### Calculated maximum shift of a host atom and defect formation energy of oxygen vacancies

The table contains 10 oxygen vacancies. For each crystal it shows the maximum shift of a host atom and defect formation energy, calculated with PBE+D3(BJ) in CP2K.

\begin{tabular}{lrrrr}
\hline
crystal & crystal structure & defect & max. shift of a host atom (Å) & defect formation energy (eV) \\
\hline
CuAuO & Cmme & O vacancy, cell of 23 atoms & 0.4 & 0.556 \\
SiO2 & Pbcn & O vacancy, cell of 23 atoms & 0.1 & 2.461 \\
GeSnO4 & Cmmm & O vacancy (next to 1 Ge and 2 Sn), cell of 23 atoms & 0.2 & 3.467 \\
In2CdO4 & spinel & O vacancy, cell of 27 atoms & 0.3 & 3.634 \\
RbKSn2O3 & R-3m & O vacancy, +1\% biaxial strain in the (0001) plane, cell of 27 atoms & 0.3 & 3.721 \\
SiGe3O8 & C2 & O vacancy (site 4 of 4), cell of 23 atoms & 0.4 & 3.755 \\
SiGeO4 & C222\_1 & O vacancy (site 2 of 2), cell of 23 atoms & 0.4 & 3.777 \\
LiHO & – & O vacancy, sheet, cell of 23 atoms & 1.1 & 4.129 \\
Si2GeSnO8 & Cmmm & O vacancy (next to 1 Ge and 2 Si), cell of 23 atoms & 0.8 & 4.130 \\
Li2CdSiO4 & C2/m & O vacancy (5-fold site), −2.4\% biaxial strain in the (001) plane, cell of 23 atoms & 0.8 & 5.337 \\
\hline
\end{tabular}

In general, the maximum shift of a host atom is larger where the defect formation energy is higher, although there are exceptions. Compare the O vacancy in In2CdO4 and the O vacancy in CuAuO. The O vacancy in In2CdO4 has the higher defect formation energy, 3.634 eV against 0.556 eV. Its maximum shift of a host atom, however, is smaller: 0.3 Å against 0.4 Å. The highest defect formation energy in the table belongs to the O vacancy in Li2CdSiO4 (5.337 eV), and the lowest to the O vacancy in CuAuO (0.556 eV). Two conventions apply to the defect energies: the defects are neutral, and atoms are exchanged with the pure elements.